**Computed Debye temperature, mean nearest-neighbour distance and formation energy of crystals that contain tantalum**

This table lists the Debye temperature, mean nearest-neighbour distance and formation energy of 7 crystals that contain tantalum. All values were calculated with PET-MAD-S 1.6 in UPET 0.3.1.

| crystal | elastic Debye temperature (K) | mean nearest-neighbour distance (Å) | formation energy (eV/atom) |
|---|---|---|---|
| Ti2Ta2CN3 (Pmm2) | 588 | 2.134 | −1.43 |
| TiTaNb2C4 (P2/m) | 644 | 2.207 | −0.82 |
| Ta3Nb3C2N (P3) | 409 | 2.166 | −0.79 |
| Ta2SiC (R-3m) | 361 | 2.310 | −0.51 |
| TaAl3 (I4/mmm) | 506 | 2.715 | −0.38 |
| TaVGe (P3m1) | 285 | 2.574 | 0.07 |
| Ta2I (C2/m) | 256 | 2.749 | 0.46 |

In most cases a higher formation energy goes with a lower Debye temperature. The tendency does not always hold. For TiTaNb2C4 the formation energy is −0.82 eV/atom, for Ti2Ta2CN3 it is −1.43 eV/atom. The Debye temperature of TiTaNb2C4 is 644 K, which is higher than the 588 K of Ti2Ta2CN3.